## Band gaps for crystals of space group R-3m that contain nitrogen

Calculated values (r2SCAN, GPAW) of the band gaps are tabulated for 7 crystals of space group R-3m that contain nitrogen. Prior to these calculations, all structures had been relaxed with PBEsol. Mean atomic masses are taken from the formulas, not from the calculations.

```
crystal,mean atomic mass (u),band gap (eV)
Al2PN,24.74,0.0
YAlN2,35.98,1.1
Zr3Si3N8,33.57,1.4
YGaN2,46.66,2.0
YInN2,57.94,2.2
InAlN2,42.45,2.5
MgSnN2,42.76,2.5
```

A larger band gap tends to go with a higher mean atomic mass, though not in every case. InAlN2 and YGaN2 run against this. InAlN2 has the larger band gap (2.5 eV against 2.0 eV), but its mean atomic mass, 42.45 u, is lower than the 46.66 u of YGaN2. Split by whether they contain aluminium, the crystals give mean band gaps of 1.2 eV (3 crystals) and 2.0 eV (the rest).